Table of maximum atomic spin moments for crystals that contain chromium

Calculations with r2SCAN in VASP give the maximum atomic spin moments of the 13 crystals that contain chromium shown in the table. The calculations use structures relaxed earlier with PBE+U. Mean atomic mass is fixed by the formula and needs no calculation.

| crystal | mean atomic mass (u) | max. spin moment of an atom (μB) |
|---|---|---|
| Cr2In2Tl2O7 (P-3m1) | 65.72 | 1.47 |
| Ta2CrO6 (P4_2/mnm) | 56.65 | 3.62 |
| CsCrAgF6 (Imma) | 45.20 | 2.75 |
| Sr2CrMoO6 (P-1) | 41.92 | 2.65 |
| Li2CrI6O18 (P3) | 41.31 | 2.11 |
| CrSnO4 (P2_1/c) | 39.12 | 0.00 |
| NbCr3Cu2O8 (P6_3mc) | 36.00 | 2.92 |
| Cr2GeO5 (Cmc2_1) | 32.08 | 2.92 |
| MnCr7O12 (R-3) | 30.54 | 4.49 |
| Ti2MnCrO6 (P1) | 29.87 | 4.46 |
| Ca4VCr2O10 (Cm) | 27.96 | 2.37 |
| V4Cr2O13 (Fmmm) | 27.14 | 2.30 |
| Li3Cr3SiO8 (P2) | 22.19 | 2.86 |

Mean atomic mass and maximum atomic spin moment are not clearly related in these crystals. CrSnO4 has the smallest maximum atomic spin moment (0.00 μB), and MnCr7O12 the largest (4.49 μB).